The 8 hydrogen interstitials in the table below were treated with r2SCAN in GPAW, and their calculated defect formation energy and density of states near the Fermi level are listed.

```
crystal  crystal structure                            defect  defect formation energy (eV)  DOS within 0.4 eV of the Fermi level (states/eV per atom)
Y                      hcp  H interstitial, cell of 37 atoms                          -1.2                                                        1.6
Ti                     hcp  H interstitial, cell of 37 atoms                          -0.5                                                        1.1
TiAl2                 Pmmn  H interstitial, cell of 25 atoms                          -0.6                                                        0.6
Mo3Si                Pm-3n  H interstitial, cell of 33 atoms                           1.2                                                        0.5
ZrMoN2               P-6m2  H interstitial, cell of 33 atoms                           0.4                                                        0.4
ZrN              NiAs type  H interstitial, cell of 37 atoms                           0.5                                                        0.2
MgAl2Cu               Cmcm  H interstitial, cell of 33 atoms                           0.5                                                        0.2
Al5Mo               P6_322  H interstitial, cell of 37 atoms                           0.7                                                        0.2
```

In general, the defect formation energy tends to be lower where the density of states near the Fermi level is higher. The H interstitial in Mo3Si and the H interstitial in ZrN depart from this pattern: with 0.5 states/eV per atom against 0.2 states/eV per atom, the H interstitial in Mo3Si has the higher density of states near the Fermi level, yet its defect formation energy of 1.2 eV is higher than the 0.5 eV found for the H interstitial in ZrN. The mean density of states near the Fermi level is 0.3 states/eV per atom for the 3 crystals that contain aluminium and 0.8 states/eV per atom for those that do not. In each case the defect carries no charge, and the energy is referenced to exchange of atoms with the pure elements.